Density, minimum direct gap and effective electron mass of crystals that contain lead

Here are 6 crystals that contain lead with their density, minimum direct gap and effective electron mass. Every value comes from an optB86b-vdW calculation in VASP 6.6.1.

\begin{tabular}{lrrr}
\hline
crystal & density (g/cm³) & minimum direct gap (eV) & electron mass (mₑ) \\
\hline
SnPbO3 (P4mm) & 8.91 & 2.04 & 0.257 \\
Pb4TeSeS2 (Pm) & 7.69 & 0.50 & 0.436 \\
HfPbSO2 (P4/mmm) & 8.64 & 1.52 & 0.178 \\
PbZrO3 (P4mm) & 7.87 & 2.64 & 0.331 \\
MgPbS2 (P3m1) & 4.38 & 1.58 & 0.497 \\
HfPbO3 (P4mm) & 10.13 & 2.65 & 0.315 \\
\hline
\end{tabular}

Density and effective electron mass roughly move against each other: where the density is higher, the effective electron mass is mostly smaller. HfPbO3 breaks this: its density is higher than that of HfPbSO2, 10.13 g/cm³ against 8.64 g/cm³, yet its effective electron mass is larger, 0.315 mₑ against 0.178 mₑ. The highest density belongs to HfPbO3, at 10.13 g/cm³, and the lowest density to MgPbS2, at 4.38 g/cm³.